**Worked example on crystals that contain niobium: density and mean nearest-neighbour distance**

We calculated the density and mean nearest-neighbour distance for 7 crystals that contain niobium with PET-OMAD-S in UPET. The results are given in the table. The mean atomic mass in the table was not a result of the calculations but followed directly from the formula.

| crystal | structure | mean atomic mass (u) | density (g/cm³) | mean nearest-neighbour distance (Å) |
|---|---|---|---|---|
| Nb2MoN3 | P-6m2 | 53.96 | 8.620 | 2.188 |
| HfNbO4 | I4_1/amd | 55.90 | 8.978 | 2.154 |
| TaNb3VN5 | Cm | 58.06 | 9.405 | 2.149 |
| Zr2Ti3Nb | P-6m2 | 69.83 | 6.290 | 2.772 |
| Nb3Al | Pm-3n | 76.43 | 7.450 | 2.649 |
| ZrHfTa2NbC5 | Imm2 | 78.46 | 11.333 | 2.233 |
| Nb6PdPt | P4/mmm | 107.37 | 10.612 | 2.797 |

The largest mean nearest-neighbour distance in the table belonged to Nb6PdPt, at 2.797 Å, while TaNb3VN5 had the smallest mean nearest-neighbour distance, at 2.149 Å. When the crystals were compared by mean atomic mass and by mean nearest-neighbour distance, a higher mean atomic mass was mostly matched by a larger mean nearest-neighbour distance. Comparing TaNb3VN5 with Nb2MoN3 gave a counterexample. The mean atomic mass of TaNb3VN5, 58.06 u, was higher than that of Nb2MoN3, 53.96 u, whereas its mean nearest-neighbour distance, 2.149 Å, was smaller than the 2.188 Å found for Nb2MoN3.